### Films with (11-20) faces: mean nearest-neighbour distance and minimum direct gap

We calculate the mean nearest-neighbour distance and minimum direct gap of 12 films with (11-20) faces with PBE, using the unnamed code, and collect the results in the table below.

| crystal | crystal structure | film | mean nearest-neighbour distance (Å) | minimum direct gap (eV) |
|---|---|---|---|---|
| KYS2(11-20) | R-3m | 4.1 Å | 2.74 | 3.03 |
| Y2O3(11-20) | P-3m1 | 7.3 Å | 2.17 | 2.87 |
| LaGaO3(11-20) | R-3c | 11.2 Å | 2.05 | 2.66 |
| SrCeO3(11-20) | P3m1 | 3.9 Å | 2.16 | 1.98 |
| GaP(11-20) | wurtzite | 7.8 Å | 2.34 | 1.98 |
| MgS2(11-20) | R-3m | 4.0 Å | 2.22 | 1.88 |
| CdPbTeS(11-20) | R3m | 8.5 Å | 2.61 | 1.83 |
| NaLaSeO(11-20) | R3m | 10.0 Å | 2.46 | 1.79 |
| Ga2SbAs(11-20) | R3m | 4.2 Å | 2.49 | 1.48 |
| InGaZnO4(11-20) | R3m | 5.0 Å | 1.95 | 1.17 |
| GaInAsP(11-20) | R3m | 6.2 Å | 2.44 | 0.87 |
| GeSnTeSe(11-20) | R3m | 14.9 Å | 2.74 | 0.59 |

At the top of the range for minimum direct gap stands KYS2(11-20) with 3.03 eV. At the bottom stands GeSnTeSe(11-20) with 0.59 eV. In this table, mean nearest-neighbour distance and minimum direct gap show no clear relation.